We calculated lattice parameter a, density and minimum direct gap for 7 crystals of space group P6_3mc. The method was PBEsol and the program was the unnamed code. The results are collected in the table below.

| crystal | a (Å) | density (g/cm³) | minimum direct gap (eV) |
|---|---|---|---|
| GeC | 3.223 | 5.92 | 3.110 |
| ZnO | 3.219 | 5.74 | 0.617 |
| ZnSe | 3.983 | 5.36 | 1.246 |
| SiSn | 4.232 | 4.53 | 0.292 |
| ZnS | 3.785 | 4.21 | 2.121 |
| SiGe | 3.909 | 3.94 | 0.611 |
| SiC | 3.078 | 3.22 | 3.244 |

For most crystals here, the minimum direct gap and the lattice parameter a change in opposite directions. A larger minimum direct gap usually comes with a smaller lattice parameter a. ZnS and ZnO go against this tendency. ZnS has the larger minimum direct gap of the two (2.121 eV and 0.617 eV), but its lattice parameter a of 3.785 Å is larger than that of ZnO, which is 3.219 Å. The minimum direct gap has no steady direction along ZnO 0.617 eV, ZnS 2.121 eV, ZnSe 1.246 eV, even though each step only replaces one element by the next one down its group. ZnO and SiGe have nearly the same minimum direct gap, 0.617 eV and 0.611 eV. Their values of lattice parameter a, however, differ clearly: 3.219 Å against 3.909 Å. Of all the crystals here, SiC has the largest minimum direct gap, with 3.244 eV. The smallest minimum direct gap is found for SiSn, with 0.292 eV.